Crystals that contain lead: computed density, formation energy and volume per atom

For 7 crystals that contain lead, the density, formation energy and volume per atom given here come from SevenNet-l3i5 calculations run in SevenNet 0.13.0. The mean atomic mass is not a calculated result but follows from the formula.

| crystal | structure | mean atomic mass (u) | density (g/cm³) | formation energy (eV/atom) | volume per atom (Å³) |
|---|---|---|---|---|---|
| Sn2Pb3O7 | I4/mmm | 80.9 | 8.961 | -1.29 | 14.995 |
| TaPb2BiO6 | Pmm2 | 90.0 | 8.519 | -1.70 | 17.548 |
| Ag2PbO2 | C2/c | 91.0 | 8.077 | -0.54 | 18.706 |
| BaSn2PbO6 | P4/mmm | 67.8 | 7.824 | -1.76 | 14.387 |
| BaZrNbPbO6 | Pmm2 | 62.5 | 7.041 | -2.56 | 14.732 |
| SiGe2Pb | P-4m2 | 95.1 | 5.845 | 0.16 | 27.029 |
| Zn2Pb3Se2S3 | R3m | 100.6 | 5.514 | -0.50 | 30.311 |

The formation energy tends to follow the mean atomic mass: a higher mean atomic mass usually comes with a higher formation energy. Compare TaPb2BiO6 with Sn2Pb3O7: the mean atomic mass is 90.0 u against 80.9 u, while the formation energy is -1.70 eV/atom against -1.29 eV/atom, so the formation energy of TaPb2BiO6 is lower despite its higher mean atomic mass. Among these crystals, the highest formation energy belongs to SiGe2Pb and the lowest formation energy to BaZrNbPbO6.